The table lists formation energy and lattice parameter a for 11 crystals of space group P4/mmm that contain sulfur, calculated with revTPSS in VASP. The mean atomic mass is not a calculated result. It follows from the chemical formula.

| crystal | mean atomic mass (u) | formation energy (eV/atom) | a (Å) |
|---|---|---|---|
| Pb4TeSe2S | 143 | -0.499 | 4.39 |
| SnPbTeS | 121 | -0.326 | 4.39 |
| Pb4Se3S | 137 | -0.568 | 4.31 |
| Pb2SeS | 131 | -0.541 | 4.29 |
| Sn4Se3S | 93 | -0.482 | 4.19 |
| Sn2SeS | 87 | -0.466 | 4.17 |
| Hg4TeSe2S | 140 | -0.027 | 4.10 |
| Ge4TeSe2S | 76 | -0.176 | 4.01 |
| Cd2SeS | 84 | -0.497 | 3.94 |
| Ge4Se3S | 70 | -0.240 | 3.93 |
| Ge2SeS | 64 | -0.229 | 3.87 |

Where the mean atomic mass is higher, the lattice parameter a is mostly larger as well. The tendency does not hold in every case. Compare Hg4TeSe2S and SnPbTeS: the former has the higher mean atomic mass (140 u against 121 u), but its lattice parameter a is smaller (4.10 Å against 4.39 Å).